### Crystals of space group P-6m2, calculated minimum direct gap and effective hole mass

The table lists minimum direct gap and effective hole mass for 16 crystals of space group P-6m2, calculated with PBE in VASP.

```
crystal    minimum direct gap (eV)  hole mass (mₑ)
Sc2ZrS2N2                     0.76            0.25
Y2ZrS2N2                      0.90            0.26
La2ZrS2N2                     0.39            0.27
Sc5GaN6                       1.39            0.30
BaLa3Sb3S                     1.10            0.32
Sc5AlN6                       1.48            0.36
ScAlN2                        1.66            0.37
BeAl2P2S                      1.00            0.41
La2Se2S                       1.58            0.44
Tl3BrCl2                      2.21            0.46
La2CdP2Te                     1.53            0.50
La2MgP2Te                     1.56            0.55
La2AlBiO6                     2.87            1.14
LaYSc2O6                      3.17            2.06
La2ScGaO6                     3.14            2.50
BaCaTi2O6                     1.62            3.13
```

The effective hole mass is largest for BaCaTi2O6, at 3.13 mₑ, and smallest for Sc2ZrS2N2, at 0.25 mₑ. Crystals with a larger effective hole mass mostly have a larger minimum direct gap as well.

La2CdP2Te and ScAlN2 break the pattern. The effective hole mass of La2CdP2Te is larger (0.50 mₑ against 0.37 mₑ), but its minimum direct gap is smaller (1.53 eV against 1.66 eV). A further exception is BaCaTi2O6 against La2AlBiO6: its effective hole mass is larger (3.13 mₑ against 1.14 mₑ), but its minimum direct gap is smaller (1.62 eV against 2.87 eV). The 4 entries that contain oxygen average 2.21 mₑ in effective hole mass, against 0.37 mₑ for all other entries. Effective hole mass rises at each step down the group: Sc2ZrS2N2 0.25 mₑ, Y2ZrS2N2 0.26 mₑ, La2ZrS2N2 0.27 mₑ.